# Crystals of space group P-4m2: minimum optical phonon frequency, maximum zone-centre phonon frequency without LO shift and density

Below are calculated minimum optical phonon frequency, maximum zone-centre phonon frequency without LO shift and density for 9 crystals of space group P-4m2. Method: MACE-MPA-0+D3(BJ), program: MACE.

\begin{tabular}{lrrr}
\hline
crystal & min. optical phonon at Γ (cm⁻¹) & max. phonon at Γ, no LO shift (cm⁻¹) & density (g/cm³) \\
\hline
HfGeO4 & -56.64 & 722.6 & 8.27 \\
Hg2TeSe & 15.25 & 138.7 & 7.76 \\
ScTaO4 & -103.92 & 661.4 & 7.63 \\
Bi2SI2O & -96.00 & 325.4 & 7.34 \\
Cd2TeSe & 29.42 & 163.0 & 5.63 \\
YInN2 & 124.06 & 560.8 & 5.62 \\
YGaN2 & 151.58 & 576.2 & 5.31 \\
CaZnO2 & 171.73 & 475.5 & 4.38 \\
YAlN2 & 214.09 & 584.6 & 4.30 \\
\hline
\end{tabular}

There is a rough inverse trend. A higher minimum optical phonon frequency usually comes with a lower density. Compare HfGeO4 and ScTaO4: HfGeO4 has a minimum optical phonon frequency of −56.64 cm⁻¹ and ScTaO4 one of −103.92 cm⁻¹, so HfGeO4 has the higher minimum optical phonon frequency. Its density is higher, though: 8.27 g/cm³ for HfGeO4, 7.63 g/cm³ for ScTaO4. Of all the crystals here, ScTaO4 has the lowest minimum optical phonon frequency, −103.92 cm⁻¹, and YAlN2 the highest, 214.09 cm⁻¹.

Reading the table: any negative frequency is really an imaginary frequency, and it tells us the structure isn't stable in this arrangement.